## Crystals of space group R3 that contain tin: minimum optical phonon frequency, mean nearest-neighbour distance and density

The following table collects the calculated minimum optical phonon frequency, mean nearest-neighbour distance and density of 8 crystals of space group R3 that contain tin. The calculations were carried out in the unnamed plane-wave code at the PBE level. The mean atomic mass given in the table is not a result of the calculations but follows directly from the chemical formula.

```
crystal,min. optical phonon at Γ (cm⁻¹),mean nearest-neighbour distance (Å),mean atomic mass (u),density (g/cm³)
Mg2GeSnO6,194.9,1.977,33.6,5.130
CdCuSn2O6,102.9,2.094,50.9,6.722
Ge3Sn3N8,92.2,1.911,49.0,6.023
FeCuSn2O6,68.5,2.033,45.3,6.274
Ge3Sn3P8,39.0,2.421,58.7,4.230
Ge3Sn3As8,32.5,2.546,83.8,5.332
Ga7Sn,30.9,2.813,75.8,6.143
ZnSn5Se6,-33.9,2.707,94.4,4.748
```

With respect to the minimum optical phonon frequency, the extremes are Mg2GeSnO6 at 194.9 cm⁻¹ and ZnSn5Se6 at -33.9 cm⁻¹. A higher mean atomic mass goes, as a rule, with a lower minimum optical phonon frequency. An exception is CdCuSn2O6 compared with FeCuSn2O6. Although CdCuSn2O6 has the higher mean atomic mass, 50.9 u against 45.3 u, its minimum optical phonon frequency of 102.9 cm⁻¹ is higher than the 68.5 cm⁻¹ of FeCuSn2O6. Along Ge3Sn3N8 92.2 cm⁻¹, Ge3Sn3P8 39.0 cm⁻¹, Ge3Sn3As8 32.5 cm⁻¹, where only one element changes by descending one group of the periodic table, the minimum optical phonon frequency decreases at every step. The densities obtained with PBE are usually slightly too low, since the volumes it gives are slightly larger than measured. Following the usual convention, an imaginary frequency is entered in the table as a negative number, and any such entry indicates that the structure in this form is not stable. Not all of these crystals are necessarily accessible in practice. Calculations of this kind do not settle the question, and some of the crystals exist only on paper.